**Crystals of space group R3 that contain oxygen and their calculated band gap and effective electron mass**

Using VASP at the TPSS level, the band gap and effective electron mass were computed for 8 crystals of space group R3 that contain oxygen, and the table below reports them. Structural relaxation was carried out earlier with PBEsol, and the relaxed structures served as input for these calculations. Unlike the other columns, the mean atomic mass comes from the formula of each crystal rather than from the calculations.

```
crystal,band gap (eV),electron mass (mₑ),mean atomic mass (u)
Li2TaSbO6,3.3,0.70,41.3
TaNbAg2O6,1.7,0.59,58.6
YAl3O6,5.2,0.42,26.6
Na2TaNbO6,2.7,0.62,41.6
Al3InO6,3.8,0.35,29.2
ScAl3O6,5.4,2.48,22.2
Li2TaPO6,3.8,1.37,32.2
ScAl2InO6,3.6,0.40,31.0
```

Of the crystals in the table, ScAl3O6 has the largest band gap, at 5.4 eV, and TaNbAg2O6 the smallest band gap, at 1.7 eV. The two properties tend to move in opposite directions: where the band gap is larger, the mean atomic mass is usually lower. One exception is Li2TaPO6 compared with ScAl2InO6. Although the band gap of Li2TaPO6 is larger, at 3.8 eV against 3.6 eV, its mean atomic mass of 32.2 u is higher than the 31.0 u of ScAl2InO6. Averaged over the 4 crystals that contain tantalum, the band gap is 2.9 eV. For the rest of the table the mean is 4.5 eV.